This table holds density, volume per atom and maximum atomic spin moment of 10 crystals that contain nickel, each computed with optB88-vdW using SIESTA 5.4.2.

```
crystal	density (g/cm³)	volume per atom (Å³)	max. spin moment of an atom (μB)
ZnFeNi2 (Pmmm)	8.597	11.522	2.7
CoNiPt2 (Cm)	15.613	13.502	1.9
Ni2SBr2O (Pmm2)	4.906	18.350	0.3
Ni2SCl2O (Pmm2)	3.980	16.436	0.3
NiPt3 (Cu3Au type)	18.225	14.668	0.8
Rb2ZnNiCl6 (P-3m1)	3.404	24.765	1.4
Zr2FeNi3 (R-3m)	8.262	13.881	1.3
CoNi2Sn (Heusler)	9.170	13.356	1.4
NaNiCuS2 (P3m1)	4.126	16.852	0.6
FeNi (P4/mmm)	8.508	11.178	2.6
```

Where the maximum atomic spin moment is larger, the volume per atom is smaller in most cases. The comparison between Rb2ZnNiCl6 and Ni2SCl2O breaks the pattern. The maximum atomic spin moment is 1.4 μB for Rb2ZnNiCl6 and 0.3 μB for Ni2SCl2O, but the volume per atom of Rb2ZnNiCl6, 24.765 Å³, is larger than the 16.436 Å³ found for Ni2SCl2O. Crystals that contain sulfur, 3 in all, show a mean maximum atomic spin moment of 0.4 μB. For the others the mean is 1.7 μB.